# Minimum direct gaps across crystals of space group Amm2

For 13 crystals of space group Amm2, I give the minimum direct gaps below. These are calculated values, obtained with AM05 as implemented in Quantum ESPRESSO. The geometries come from an earlier relaxation with PBE. Unlike the other columns, the mean atomic mass follows from the formula alone.

| crystal | mean atomic mass (u) | minimum direct gap (eV) |
|---|---|---|
| Li2NbBiO6 | 41.18 | 0.382 |
| CrMoTeO9 | 34.96 | 0.502 |
| AlGa3As3P | 61.49 | 0.630 |
| Li2NbSbO6 | 32.45 | 1.519 |
| WMoO6 | 46.97 | 1.638 |
| Ba2ScTaO6 | 59.66 | 1.763 |
| Ta2NbVO10 | 47.55 | 1.955 |
| GeSnO3 | 47.87 | 2.008 |
| Li2NbVO6 | 25.37 | 2.212 |
| NaLuTi2O6 | 38.97 | 2.984 |
| Sr2HfTiO6 | 49.76 | 3.163 |
| Li2TaNbO6 | 38.37 | 3.407 |
| Sr2ZrHfO6 | 54.09 | 3.826 |

There is no evident trend connecting the mean atomic mass with the minimum direct gap in these data.